### Computed band gap, ionisation energy and electron affinity for a set of films with (001) faces

Calculations with PBE in CP2K 2026.2 yielded the band gap, ionisation energy and electron affinity of 8 films with (001) faces, which are listed below. The structures entering these calculations had been optimized with r2SCAN.

| crystal | crystal structure | film | band gap (eV) | ionisation energy (eV) | electron affinity (eV) |
|---|---|---|---|---|---|
| NaBF4(001) | Cmcm | 10.3 Å | 7.900 | 9.24 | 1.34 |
| Li2TiF6(001) | P4_2/mnm | 9.1 Å | 4.616 | 8.35 | 3.73 |
| HfO2(001) | Pnma | 13.0 Å | 3.714 | 7.88 | 4.16 |
| MgC2(001) | I4/mmm | 14.1 Å | 2.191 | 6.89 | 4.69 |
| CsI3(001) | Pnma | 5.2 Å | 2.012 | 5.75 | 3.74 |
| Sc2AlN3(001) | C2/m | 5.9 Å | 1.784 | 3.33 | 1.54 |
| Ag4WO4(001) | I4/mmm | 4.8 Å | 1.432 | 5.24 | 3.81 |
| SnO2(001) | Pbcn | 13.1 Å | 0.541 | 7.10 | 6.56 |

The largest band gap in the table is that of NaBF4(001), at 7.900 eV, whereas SnO2(001), at 0.541 eV, has the smallest. The data suggest that the band gap is generally larger in crystals whose ionisation energy is higher. An exception is SnO2(001): its ionisation energy (7.10 eV) is higher than that of CsI3(001) (5.75 eV), yet its band gap (0.541 eV) is smaller than that of CsI3(001) (2.012 eV).